Crystals of space group P3 that contain tin: lattice parameter a and band gap

The following table gives the calculated lattice parameter a and band gap for each of 10 crystals of space group P3 that contain tin. All values were obtained with PBE in VASP.

| crystal | a (Å) | band gap (eV) |
|---|---|---|
| Ge7Sn5 | 7.4885 | 0.000 |
| SiGeSn2O8 | 5.4331 | 2.534 |
| SiGe2SnO8 | 5.2889 | 2.947 |
| TaSi5SnC5 | 5.8166 | 0.000 |
| Si2SnCO8 | 4.9544 | 2.618 |
| Si2GeSnSe8 | 6.5230 | 0.000 |
| Si3SnO8 | 5.2461 | 3.308 |
| Si2GeSnTe8 | 7.0774 | 0.000 |
| Si2GeSnS8 | 6.1743 | 0.710 |
| HfSi2SnO8 | 5.3623 | 3.345 |

The lattice parameter a and the band gap tend to move in opposite directions: where the lattice parameter a is larger, the band gap is mostly smaller. The tendency does not hold in every case. Compare HfSi2SnO8 and Si2SnCO8: the former has the larger lattice parameter a (5.3623 Å against 4.9544 Å), but its band gap is larger (3.345 eV against 2.618 eV). As a rule, PBE underestimates band gaps in comparison with measurement. Calculations such as these cannot tell us whether every crystal listed can actually be made, and some are known only on paper.